I used Quantum ESPRESSO with TPSS to calculate the band gaps of 8 crystals that contain sulfur, and the table lists the results. I took the structures from an earlier relaxation with PBEsol. The column of mean atomic masses is derived from the formulas alone.

\begin{tabular}{lrr}
\hline
crystal & band gap (eV) & mean atomic mass (u) \\
\hline
MgCdS2 (P-4m2) & 2.34 & 50 \\
NiS (NiAs type) & 0.00 & 45 \\
Al2S3 (R-3c) & 2.81 & 30 \\
BaHfS3 (P4mm) & 0.74 & 82 \\
SrHfS3 (P4mm) & 0.78 & 72 \\
Zr3HfS8 (P-4m2) & 0.94 & 59 \\
Nb3CoS6 (P6\_322) & 0.00 & 53 \\
Ti4CdP4S (I4/mmm) & 0.00 & 46 \\
\hline
\end{tabular}

In this table, the band gap and the mean atomic mass show no clear relation to each other.